For 9 crystals of space group P-3m1, the volume per atom, elastic constant C13 and elastic constant C33 shown below come from calculations with PBE, run in SIESTA.

| crystal | volume per atom (Å³) | C13 (GPa) | C33 (GPa) |
|---|---|---|---|
| Li2HfN2 | 10.2 | 53.3 | 177 |
| ZnPtGe2 | 18.8 | 50.7 | 174 |
| Si2Ge | 21.8 | 30.8 | 167 |
| Al3Cu | 15.1 | 70.8 | 145 |
| Mg3P2 | 20.0 | 30.7 | 99 |
| BaCd2P2 | 25.9 | 31.0 | 92 |
| SrMg2Bi2 | 33.0 | 19.7 | 60 |
| Cs4InTl3I8 | 51.7 | 9.5 | 20 |
| CsAu3O2 | 26.8 | 7.7 | 12 |

Cs4InTl3I8 tops the list for volume per atom with 51.7 Å³, while Li2HfN2 comes last with 10.2 Å³. Where the volume per atom is larger, the elastic constant C33 is mostly lower. Not every pair fits. With a volume per atom of 18.8 Å³, ZnPtGe2 is ahead of Al3Cu at 15.1 Å³, but its elastic constant C33 of 174 GPa is higher than the 145 GPa of Al3Cu.